This page collects calculated density of states near the Fermi level, lattice parameter a and elastic constant C12 for 9 crystals with the rock-salt structure that contain sulfur. The calculations used PBEsol as implemented in VASP 6.6.1.

| crystal | DOS within 0.2 eV of the Fermi level (states/eV per atom) | a (Å) | C12 (GPa) |
|---|---|---|---|
| CoS | 1.16 | 4.595 | 103 |
| NiS | 0.66 | 4.655 | 81 |
| VS | 1.43 | 4.817 | 2 |
| HgS | 0.46 | 5.464 | 70 |
| GdS | 0.77 | 5.523 | 17 |
| InS | 0.48 | 5.584 | 59 |
| CeS | 2.61 | 5.599 | 14 |
| SmS | 4.01 | 5.688 | 9 |
| EuS | 1.70 | 5.713 | 10 |

The elastic constant C12 mostly runs against the density of states near the Fermi level. A crystal whose density of states near the Fermi level is higher usually has a lower elastic constant C12. An exception appears with CoS, whose density of states near the Fermi level of 1.16 states/eV per atom exceeds that of InS (0.48 states/eV per atom). Its elastic constant C12, 103 GPa, is nevertheless higher than that of InS, 59 GPa. At the two ends of the elastic constant C12 range are CoS, with 103 GPa, and VS, with 2 GPa.